We worked through 13 crystals that contain tin in VASP, computing the effective hole mass and maximum zone-centre phonon frequency without LO shift of each with rev-vdW-DF2, and the results went into the table below.

```
crystal            hole mass (mₑ)  max. phonon at Γ, no LO shift (cm⁻¹)
SnS (Cmcm)                    0.1                                   233
Sn2H2O (C2/m)                 0.3                                  1202
AlSnPS (P3m1)                 0.3                                   377
GeSnPCl (Pmn2_1)              0.5                                   330
SnSe2 (CdI2 type)             0.6                                   234
HgSnS2 (R3m)                  0.8                                   293
GeSnS2 (Pmc2_1)               0.8                                   302
SnSeS (P6_3mc)                0.8                                   310
SnPbI4 (R-3m)                 0.8                                   141
V2Sn3O8 (C2)                  1.1                                   811
ZnSnO2 (P2_1/m)               1.4                                   565
BaSnO2 (P4/nmm)               1.8                                   398
SnPbCl4 (R-3m)                2.4                                   197
```

For maximum zone-centre phonon frequency without LO shift, the range ran from 141 cm⁻¹ for SnPbI4 up to 1202 cm⁻¹ for Sn2H2O. We looked for a link between effective hole mass and maximum zone-centre phonon frequency without LO shift and, for these crystals, did not find a clear one.